## Results for films with (11-20) faces: net spin moment per atom and density of states near the Fermi level

Listed in the table are the net spin moment per atom and density of states near the Fermi level of 11 films with (11-20) faces, computed with PBEsol using the Quantum ESPRESSO code.

| crystal | crystal structure | film | net moment per atom (μB) | DOS within 0.2 eV of the Fermi level (states/eV per atom) |
|---|---|---|---|---|
| FeCo5(11-20) | P-6m2 | 7.4 Å | 1.88 | 0.9 |
| CoNi(11-20) | R-3m | 7.3 Å | 1.26 | 1.3 |
| MnAsO3(11-20) | R3m | 5.5 Å | 0.80 | 0.1 |
| CrPtTe2(11-20) | P-3m1 | 8.4 Å | 0.76 | 0.7 |
| TiCrSb2(11-20) | P-3m1 | 8.1 Å | 0.75 | 0.6 |
| CoCu2(11-20) | CdI2 type | 6.2 Å | 0.58 | 0.9 |
| NiPd(11-20) | WC type | 9.3 Å | 0.57 | 1.6 |
| Sc2V(11-20) | P-6m2 | 4.7 Å | 0.56 | 1.5 |
| AlCo2Cu3(11-20) | – | 7 Å, Al at the surface | 0.43 | 0.8 |
| Co2PBr(11-20) | P-6m2 | 4.8 Å | 0.34 | 0.7 |
| Ta2VN3(11-20) | – | 9 Å, V at the surface | 0.26 | 0.3 |

There is no obvious tendency connecting density of states near the Fermi level and net spin moment per atom in this table, so one cannot be used to guess the other. The density of states near the Fermi level ranges from 0.1 states/eV per atom for MnAsO3(11-20) up to 1.6 states/eV per atom for NiPd(11-20).